We used VASP with mBJ to calculate the band gaps of 12 crystals that contain bismuth. The table shows the values. We took the structures from earlier relaxations with r2SCAN. The mean atomic mass needs no calculation. It follows from the formula.

| crystal | structure | mean atomic mass (u) | band gap (eV) |
|---|---|---|---|
| BiOF | Pbcm | 81.33 | 4.69 |
| LaAl2Bi5O12 | Cm | 71.49 | 3.58 |
| TaPb2BiO6 | C2/m | 90.03 | 2.87 |
| BaNaHfBiO6 | P4/nmm | 64.38 | 2.69 |
| BaNaZrBiO6 | P4_2/mmc | 55.65 | 2.35 |
| YBiO4 | C2/c | 60.31 | 2.04 |
| NbBiO4 | Cmmm | 60.98 | 1.98 |
| NaBiO2 | I4_1/amd | 65.99 | 1.75 |
| ScBiO3 | I4/mcm | 60.39 | 1.74 |
| ZrCoBi | half-Heusler | 119.71 | 1.03 |
| TiRuBi2O6 | R-3m | 66.29 | 0.35 |
| ScNiBi | half-Heusler | 104.21 | 0.18 |

BiOF has the largest band gap, at 4.69 eV, and ScNiBi the smallest, at 0.18 eV. In this set, the mean atomic mass does not follow the band gap in any clear way. Some of these crystals exist only on paper. The calculations do not show whether all of them can be made.